We use SIESTA with revPBE to calculate the band gap, effective electron mass and effective hole mass of 9 crystals that contain sulfur. The table shows the results. For the geometry, we rely on a prior relaxation with PBE. We obtain the mean atomic mass from the formula, not from the calculations.

| crystal | mean atomic mass (u) | band gap (eV) | electron mass (mₑ) | hole mass (mₑ) |
|---|---|---|---|---|
| CaAl4PbS8 (P422) | 44 | 3.20 | 2.92 | 1.361 |
| CdPbS2 (R3m) | 96 | 1.27 | 0.74 | 1.016 |
| KNaH2S2 (Pm) | 21 | 3.13 | 0.40 | 1.103 |
| CdPbSeS (R3m) | 108 | 0.78 | 0.22 | 0.528 |
| Pb5Te4S (I4/mmm) | 158 | 0.58 | 0.20 | 0.131 |
| MgZn5Se3S3 (P3m1) | 57 | 1.80 | 0.16 | 0.416 |
| ZnPbSeS (R3m) | 96 | 1.09 | 0.15 | 0.517 |
| Zn5TeSe2S2 (R3m) | 68 | 0.53 | 0.13 | 0.302 |
| MgCd5Se3S3 (P3m1) | 77 | 1.05 | 0.12 | 0.341 |

Most crystals follow one pattern here: the larger the effective hole mass, the larger the band gap. Compared with MgZn5Se3S3, CdPbSeS goes against the trend. It has a larger effective hole mass, 0.528 mₑ instead of 0.416 mₑ, and still its band gap of 0.78 eV is smaller than the 1.80 eV of MgZn5Se3S3. Averaged over the 5 crystals that contain selenium, the band gap is 1.05 eV. For the remaining crystals, the mean is 2.04 eV. The largest band gap we find is that of CaAl4PbS8, 3.20 eV, and the smallest band gap is that of Zn5TeSe2S2, 0.53 eV.